**Computed minimum direct gap and ionisation energy for films that contain caesium**

For 19 films that contain caesium, the table gives the minimum direct gap and ionisation energy obtained from HSE06 calculations in VASP. Structures used here come from an earlier relaxation with PBEsol.

```
crystal,crystal structure,film,minimum direct gap (eV),ionisation energy (eV)
CsRbSnF6(11-20),P3m1,6.2 Å,7.562,9.486
CsRbTiF6(11-20),P3m1,12.1 Å,6.631,9.404
CsHClF(010),Ima2,6.9 Å,6.423,7.767
CsSO2F(010),Pnma,12.6 Å,5.867,7.488
CsF(110),rock salt,8.5 Å,5.714,6.543
CsI(001),rock salt,3.8 Å,4.734,6.029
Cs2KI3(001),–,"10 Å, Cs at the surface",4.527,5.457
CsTlCl2(001),–,"14 Å, Tl at the surface",4.516,6.830
CsPbBr3(010),Pnma,9.1 Å,4.109,6.528
CsAgCl2(001),–,"14 Å, Ag at the surface",3.764,7.871
CsPbI3(010),Pnma,9.5 Å,3.499,6.197
Cs2IF(100),P4/mbm,4.4 Å,3.269,4.214
Cs2TiBr2Cl4(110),Imm2,18.0 Å,2.989,6.896
Cs2PtBr4F2(110),–,"8 Å, F at the surface",2.905,6.801
Cs2PtBr6(110),–,"8 Å, Br at the surface",2.758,7.234
CsKZn2P2(11-20),–,"8 Å, Cs at the surface",1.962,3.404
Cs2WCl4F2(110),–,"7 Å, F at the surface",0.834,4.125
Cs2WBr2Cl4(110),–,"7 Å, Br at the surface",0.466,4.816
Cs2WI2Cl4(110),–,"7 Å, I at the surface",0.318,4.813
```

The minimum direct gap ranges from 0.318 eV for Cs2WI2Cl4(110) to 7.562 eV for CsRbSnF6(11-20). Crystals with a higher ionisation energy mostly have a larger minimum direct gap as well. With an ionisation energy of 7.234 eV, Cs2PtBr6(110) exceeds Cs2KI3(001) (5.457 eV) in this respect, yet the minimum direct gap of Cs2PtBr6(110), 2.758 eV, is smaller than that of Cs2KI3(001), 4.527 eV. On average, the minimum direct gap is 0.539 eV for the 3 crystals that contain tungsten and 4.452 eV for the rest.